## Crystals that contain lithium: bulk modulus and mean nearest-neighbour distance

Here we turn to 13 crystals that contain lithium, whose bulk modulus and mean nearest-neighbour distance were calculated with PBEsol. All calculations were made in GPAW, and the table below sets out the results.

```
crystal,bulk modulus (GPa),mean nearest-neighbour distance (Å)
LiPd (CsCl type),84.35,2.56
LiCuBi (half-Heusler),49.64,2.71
LiSbS2 (P-3m1),47.88,2.70
LiSrH3 (cubic perovskite),46.09,2.04
LiNbS3 (R-3),42.44,2.37
LiCdBi (half-Heusler),37.90,2.94
Li4ZnCdCl8 (F-43m),35.03,2.40
Li2AlGaTe4 (I-4),30.15,2.65
LiMg2 (P-3m1),28.40,3.08
KLiSe (P4/nmm),26.64,2.86
Li3NbTe2S2 (Cmm2),10.54,2.42
Li3NbTe3S (R3m),9.46,2.46
Li3NbTe4 (P-43m),7.84,2.67
```

For the crystals at hand, the mean nearest-neighbour distance does not follow the bulk modulus in any recognisable way. The 4 crystals that contain tellurium have a mean bulk modulus of 14.50 GPa, the others one of 44.26 GPa.